**Electron affinity and ionisation energy of films with (100) faces**

All entries are calculated values: the electron affinity and ionisation energy of 8 films with (100) faces, computed with HSE06@PBE using GPAW 26.7.0. All values refer to crystal structures that had been relaxed with PBEsol in an earlier step.

| crystal | crystal structure | film | electron affinity (eV) | ionisation energy (eV) |
|---|---|---|---|---|
| SiGeO4(100) | C2/m | 13.1 Å | 5.687 | 7.8 |
| GaInS2(100) | Pmn2_1 | 5.7 Å | 4.633 | 6.2 |
| Ga2O3(100) | C2/m | 6.0 Å | 4.436 | 8.4 |
| InHO2(100) | Pmn2_1 | 4.9 Å | 4.303 | 7.4 |
| Cd3Te2Se(100) | Imm2 | 4.5 Å | 3.207 | 5.9 |
| SiGe(100) | Imm2 | 5.9 Å, H-capped | 2.918 | 5.1 |
| ZrO2(100) | – | 9 Å, Zr at the surface | 1.378 | 6.3 |
| RbLiS(100) | P4/nmm | 8.7 Å | 1.340 | 4.4 |

The highest ionisation energy in the table belongs to Ga2O3(100) (8.4 eV), the lowest ionisation energy to RbLiS(100) (4.4 eV). A larger electron affinity is, for most entries, accompanied by a higher ionisation energy. This does not apply to every pair. GaInS2(100) has a larger electron affinity than InHO2(100) (4.633 eV and 4.303 eV) and nevertheless a lower ionisation energy (6.2 eV and 7.4 eV). For the crystals that contain oxygen, 4 in number, the ionisation energy averages 7.5 eV. The others average 5.4 eV.